### Calculated gap between filled and empty levels and distance to the site's neighbours across point defects in crystals that contain strontium

The table below lists the gap between filled and empty levels and distance to the site's neighbours of 16 point defects in crystals that contain strontium, all calculated with r2SCAN in the unnamed plane-wave code.

```
crystal      crystal structure                      defect  gap between filled and empty levels (eV)  mean distance to neighbours (Å)
Sr3Al2O6                I4/mmm   S-doped, cell of 44 atoms                                       2.0                            2.216
Sr4SnO6                   R-3c  Pb-doped, cell of 44 atoms                                       3.1                            2.199
SrZrO3                    Pnma                     8.33% P                                       0.7                            2.550
SrCd2AsP                  P4mm                    12.5% Ag                                       0.0                            2.873
BaSrZrTiO6              P4_2/m   V-doped, cell of 40 atoms                                       1.0                            1.975
SrCaZn4P4                 C2/m  Al-doped, cell of 30 atoms                                       0.0                            2.393
SrTiO3                  I4/mcm   S-doped, cell of 40 atoms                                       2.0                            2.296
Sr3MoO6                 P2_1/c   P-doped, cell of 40 atoms                                       0.2                            1.704
SrAgBiSe3               P2_1/m  Sb-doped, cell of 24 atoms                                       1.1                            2.919
Sr4Te3S                  Pm-3m  Ba-doped, cell of 32 atoms                                       2.3                            3.363
Sr3V2O8                   R-3m  Rb-doped, cell of 52 atoms                                       0.0                            2.770
SrO2                      Cmcm                    6.25% Ba                                       3.0                            2.644
SrTa2O6                 P4/mmm  Nb-doped, cell of 36 atoms                                       2.5                            1.989
Sr2Ca2BiSbO               I4mm   P-doped, cell of 35 atoms                                       1.2                            3.260
Sr3SiO                    Pnma  As-doped, cell of 40 atoms                                       0.0                            3.398
BaSrHf2O6                 Cmmm                      25% Fe                                       0.0                            1.985
```

For these crystals, distance to the site's neighbours and gap between filled and empty levels do not follow each other in any clear way. The 12 crystals that contain oxygen have a mean distance to the site's neighbours of 2.416 Å. The rest average 2.887 Å.